## Computed Poisson's ratio and density, crystals that contain nitrogen

Entries: 9 crystals that contain nitrogen. Columns: Poisson's ratio and density, as calculated with optB88-vdW in VASP. The mean atomic mass is not a calculated result. It follows from the formula.

\begin{tabular}{lrrrr}
\hline
crystal & structure & Poisson's ratio & density (g/cm³) & mean atomic mass (u) \\
\hline
Al4PN3 & P-43m & 0.26 & 2.9 & 23 \\
B4PN3 & P-43m & 0.14 & 3.3 & 15 \\
BN & wurtzite & 0.12 & 3.5 & 12 \\
ScN & rock salt & 0.19 & 4.3 & 29 \\
V2CN & P-6m2 & 0.33 & 5.1 & 32 \\
TiN & rock salt & 0.23 & 5.4 & 31 \\
ZrN & rock salt & 0.26 & 7.2 & 53 \\
InN & rock salt & 0.25 & 8.2 & 64 \\
HfN & rock salt & 0.26 & 13.7 & 96 \\
\hline
\end{tabular}

As a rule, though not without exceptions, a crystal with a higher Poisson's ratio also has a higher mean atomic mass. Al4PN3 and TiN run against this: Al4PN3 has the higher Poisson's ratio (0.26 against 0.23), yet its mean atomic mass is lower, 23 u against 31 u.